Crystals that contain aluminium: formation energy, mean nearest-neighbour distance and effective electron mass

The table lists the formation energy, mean nearest-neighbour distance and effective electron mass of 8 crystals that contain aluminium, calculated with LDA in GPAW.

| crystal | structure | formation energy (eV/atom) | mean nearest-neighbour distance (Å) | electron mass (mₑ) |
|---|---|---|---|---|
| Al2SbAs | R3m | -0.2754 | 2.4957 | 0.10 |
| Al3Ga2In3As8 | Pm | -0.3221 | 2.4696 | 0.05 |
| AlGa2P2N | I-4m2 | -0.3799 | 2.1831 | 0.16 |
| Al2GaAs3 | Cmc2_1 | -0.4085 | 2.4362 | 0.29 |
| GaAl3As4 | P-43m | -0.4276 | 2.4393 | 0.14 |
| Sc3AlIn2N6 | C2/m | -1.3112 | 2.1461 | 0.54 |
| AlInCu2O4 | C2/m | -1.7949 | 1.8698 | 0.54 |
| AlAuO2 | R-3m | -2.1576 | 1.9573 | 0.58 |

- The mean nearest-neighbour distance ranges from 1.8698 Å for AlInCu2O4 to 2.4957 Å for Al2SbAs.
- Where the effective electron mass is larger, the mean nearest-neighbour distance is mostly smaller.
- Al2SbAs departs from this tendency: its effective electron mass is larger than that of Al3Ga2In3As8 (0.10 mₑ against 0.05 mₑ), yet its mean nearest-neighbour distance is larger (2.4957 Å against 2.4696 Å).